Below are 12 iridium vacancies. Their defect formation energy and maximum shift of a host atom come from calculations with SevenNet-l3i5, run in SevenNet.

```
crystal      crystal structure                                                                  defect  defect formation energy (eV)  max. shift of a host atom (Å)
Ti3Ir                    Pm-3n                                            Ir vacancy, cell of 31 atoms                         3.618                           0.01
Nb3Ir                    Pm-3n                                            Ir vacancy, cell of 31 atoms                         2.175                           0.03
LuIr                 CsCl type                                            Ir vacancy, cell of 31 atoms                         1.253                           0.04
Ir6Ru                     C2/m                   Ir vacancy (next to 11 Ir and 1 Ru), cell of 27 atoms                         1.162                           0.05
Ir                         hcp                                            Ir vacancy, cell of 35 atoms                         1.069                           0.05
Sc4Ir7Si6                Im-3m                              Ir vacancy (6-fold site), cell of 33 atoms                         2.640                           0.07
IrRu                   WC type                                            Ir vacancy, cell of 35 atoms                         1.693                           0.09
ZrTaIr2Si2              Pmn2_1                              Ir vacancy (site 2 of 2), cell of 23 atoms                         2.211                           0.09
La2CuIr4Si3              P-4m2                              Ir vacancy (site 1 of 3), cell of 29 atoms                         2.262                           0.16
IrO2                  P4_2/mnm  Ir vacancy, +0.75% biaxial strain in the (001) plane, cell of 23 atoms                         0.800                           0.17
IrRuO4                    Cmmm   Ir vacancy, −1.5% biaxial strain in the (100) plane, cell of 23 atoms                         2.377                           0.22
TiIrO4                 P-42_1m                                            Ir vacancy, cell of 23 atoms                         2.950                           0.23
```

The highest defect formation energy in this set belongs to the Ir vacancy in Ti3Ir, and the lowest defect formation energy belongs to the Ir vacancy in IrO2. Their values are 3.618 eV and 0.800 eV. The defect formation energy and the maximum shift of a host atom show no clear relation in this table. The defects are neutral. Their energies are for atoms exchanged with the pure elements.